Computed surface energy, work function and band gap of selected films with (11-20) faces

This table lists the surface energy, work function and band gap of 9 films with (11-20) faces, calculated with PBEsol in Quantum ESPRESSO 7.5.

| crystal | crystal structure | film | surface energy (J/m²) | work function (eV) | band gap (eV) |
|---|---|---|---|---|---|
| Ni3Ge2(11-20) | P-6m2 | 3.9 Å | 1.5 | 4.79 | 0.0 |
| Al3Ir(11-20) | R-3m | 5.8 Å | 1.7 | 4.43 | 0.0 |
| IrRuSi4(11-20) | R-3m | 3.8 Å | 1.5 | 4.81 | 0.0 |
| FeNi(11-20) | WC type | 6.2 Å | 2.6 | 4.34 | 0.0 |
| Zr(11-20) | hcp | 11.1 Å | 1.8 | 3.17 | 0.0 |
| HfMoN2(11-20) | P-6m2 | 4.5 Å | 1.9 | 3.77 | 0.0 |
| Ti4HgPbC2(11-20) | P-6m2 | 7.8 Å | 2.1 | 3.68 | 0.0 |
| Ti2Sn(11-20) | P6_3/mmc | 7.0 Å | 1.6 | 4.34 | 0.0 |
| MgReN2(11-20) | P6_3/mmc | 5.8 Å | 1.6 | 4.33 | 0.0 |

Across the table, the work function mostly falls as the surface energy rises, though not in every case. One case that departs from this is FeNi(11-20), whose surface energy of 2.6 J/m² exceeds the 1.8 J/m² of Zr(11-20), while its work function of 4.34 eV is larger than the 3.17 eV of Zr(11-20).